**Computed density of states near the Fermi level and volume per atom for crystals of three elements**

Calculation setup: WC, code GPAW 26.7.0. The table gives density of states near the Fermi level and volume per atom for 8 crystals of three elements. The mean atomic mass is not a calculated result. It follows directly from the formula.

```
crystal  structure  DOS within 0.2 eV of the Fermi level (states/eV per atom)  volume per atom (Å³)  mean atomic mass (u)
Li2NbF6      P-31m                                                       1.53                10.966                    25
MgGaNi2    Heusler                                                       0.60                12.571                    53
LiInSe      P4/mmm                                                       0.33                24.716                    67
LiIn2Rh    Heusler                                                       0.37                16.750                    85
HfTaB2      P4/mmm                                                       0.32                12.763                    95
TaNbC         P3m1                                                       0.30                13.758                    95
Hg2SnS3      P-3m1                                                       0.20                21.314                   103
Lu3InC       Pm-3m                                                       0.13                20.977                   130
```

As density of states near the Fermi level goes up, mean atomic mass mostly goes down: entries with a higher density of states near the Fermi level usually show a lower mean atomic mass. LiIn2Rh goes against this: its density of states near the Fermi level is higher than that of LiInSe (0.37 states/eV per atom against 0.33 states/eV per atom), yet its mean atomic mass is higher (85 u against 67 u). Of all entries, Li2NbF6 has the highest density of states near the Fermi level, at 1.53 states/eV per atom. Lu3InC has the lowest, at 0.13 states/eV per atom. Mean density of states near the Fermi level: 0.74 states/eV per atom for the 3 crystals that contain lithium, 0.31 states/eV per atom for the remaining ones.